I calculated the minimum direct gap, mean nearest-neighbour distance and ionisation energy of 7 single layers with r2SCAN, using the unnamed code, and the values are collected below.

| crystal | minimum direct gap (eV) | mean nearest-neighbour distance (Å) | ionisation energy (eV) |
|---|---|---|---|
| GaCl3 | 4.565 | 2.3725 | 8.329 |
| MgCdCl4 | 4.988 | 2.5424 | 8.315 |
| Bi2Se2O | 1.190 | 2.5819 | 5.288 |
| LuYCl6 | 5.688 | 2.5996 | 8.706 |
| MgCdBr4 | 4.176 | 2.7107 | 7.563 |
| HfTeSe | 1.023 | 2.7475 | 5.018 |
| MgCdI4 | 3.014 | 2.9559 | 6.674 |

- LuYCl6 has the largest minimum direct gap in the table (5.688 eV), and HfTeSe has the smallest minimum direct gap (1.023 eV).
- Crystals with a higher ionisation energy mostly have a larger minimum direct gap as well.
- An exception to this tendency: GaCl3 has an ionisation energy of 8.329 eV, above the 8.315 eV of MgCdCl4, but its minimum direct gap (4.565 eV) is smaller than that of MgCdCl4 (4.988 eV).